Computed ionisation energy, band gap and electron affinity for a set of films that contain arsenic

The table holds ionisation energy, band gap and electron affinity for 20 films that contain arsenic. The values come from PBE+D3 calculations run in GPAW. The geometries come from a prior relaxation with PBE.

```json
[
  {"crystal": "BAsO4(100)", "crystal structure": "I-4", "film": "6.9 Å", "ionisation energy (eV)": 6.60, "band gap (eV)": 3.32, "electron affinity (eV)": 3.286},
  {"crystal": "GaInAsP(11-20)", "crystal structure": "P3m1", "film": "4.1 Å", "ionisation energy (eV)": 5.55, "band gap (eV)": 1.89, "electron affinity (eV)": 3.654},
  {"crystal": "Ga3As2P(100)", "crystal structure": "Imm2", "film": "4.0 Å", "ionisation energy (eV)": 5.37, "band gap (eV)": 1.71, "electron affinity (eV)": 3.660},
  {"crystal": "Ga2AsP(11-20)", "crystal structure": "–", "film": "8 Å, As at the surface", "ionisation energy (eV)": 5.23, "band gap (eV)": 1.66, "electron affinity (eV)": 3.571},
  {"crystal": "Mg2AsI(11-20)", "crystal structure": "R3m", "film": "6.7 Å", "ionisation energy (eV)": 4.97, "band gap (eV)": 1.39, "electron affinity (eV)": 3.581},
  {"crystal": "Ga2InSbAs2(11-20)", "crystal structure": "P3m1", "film": "4.3 Å", "ionisation energy (eV)": 5.10, "band gap (eV)": 1.33, "electron affinity (eV)": 3.767},
  {"crystal": "Ga2InAsP2(100)", "crystal structure": "–", "film": "8 Å, As at the surface", "ionisation energy (eV)": 5.15, "band gap (eV)": 1.27, "electron affinity (eV)": 3.884},
  {"crystal": "AlGaSbAs(11-20)", "crystal structure": "P3m1", "film": "8.5 Å", "ionisation energy (eV)": 4.93, "band gap (eV)": 1.18, "electron affinity (eV)": 3.746},
  {"crystal": "Ga4In2SbAsP4(100)", "crystal structure": "–", "film": "8 Å, Sb at the surface", "ionisation energy (eV)": 4.98, "band gap (eV)": 1.16, "electron affinity (eV)": 3.814},
  {"crystal": "GaInAs2(11-20)", "crystal structure": "P3m1", "film": "8.4 Å", "ionisation energy (eV)": 5.12, "band gap (eV)": 1.13, "electron affinity (eV)": 3.994},
  {"crystal": "Ga4In2AsP4N(100)", "crystal structure": "–", "film": "8 Å, N at the surface", "ionisation energy (eV)": 5.19, "band gap (eV)": 0.97, "electron affinity (eV)": 4.224},
  {"crystal": "Al2SbAs(11-20)", "crystal structure": "R3m", "film": "8.5 Å", "ionisation energy (eV)": 4.91, "band gap (eV)": 0.96, "electron affinity (eV)": 3.953},
  {"crystal": "GaAs(110)", "crystal structure": "–", "film": "10 Å, As at the surface", "ionisation energy (eV)": 4.96, "band gap (eV)": 0.88, "electron affinity (eV)": 4.087},
  {"crystal": "Ge15As2N18(0001)", "crystal structure": "–", "film": "8 Å, As at the surface", "ionisation energy (eV)": 5.32, "band gap (eV)": 0.85, "electron affinity (eV)": 4.468},
  {"crystal": "In3SbAsP(11-20)", "crystal structure": "P3m1", "film": "6.6 Å", "ionisation energy (eV)": 4.82, "band gap (eV)": 0.58, "electron affinity (eV)": 4.241},
  {"crystal": "InAs(110)", "crystal structure": "zinc blende", "film": "6.6 Å", "ionisation energy (eV)": 4.83, "band gap (eV)": 0.57, "electron affinity (eV)": 4.255},
  {"crystal": "Al6As5P(010)", "crystal structure": "Cm", "film": "6.0 Å", "ionisation energy (eV)": 5.44, "band gap (eV)": 0.40, "electron affinity (eV)": 5.039},
  {"crystal": "Ga5Sb2As3(110)", "crystal structure": "–", "film": "10 Å, Sb at the surface", "ionisation energy (eV)": 4.48, "band gap (eV)": 0.38, "electron affinity (eV)": 4.098},
  {"crystal": "GaInAsN(11-20)", "crystal structure": "P3m1", "film": "7.4 Å", "ionisation energy (eV)": 4.71, "band gap (eV)": 0.32, "electron affinity (eV)": 4.392},
  {"crystal": "AlGa2As2N(010)", "crystal structure": "Imm2", "film": "7.7 Å", "ionisation energy (eV)": 4.43, "band gap (eV)": 0.18, "electron affinity (eV)": 4.251}
]
```

- Of all entries, BAsO4(100) has the largest band gap, at 3.32 eV, and AlGa2As2N(010) the smallest, at 0.18 eV.
- Crystals with a larger band gap mostly have a smaller electron affinity.
- Ge15As2N18(0001) goes against this: its band gap is larger than that of Ga5Sb2As3(110) (0.85 eV against 0.38 eV), yet its electron affinity is larger (4.468 eV against 4.098 eV).
- Averaged over the 4 crystals that contain nitrogen, the band gap is 0.58 eV. For the remaining crystals it is 1.24 eV.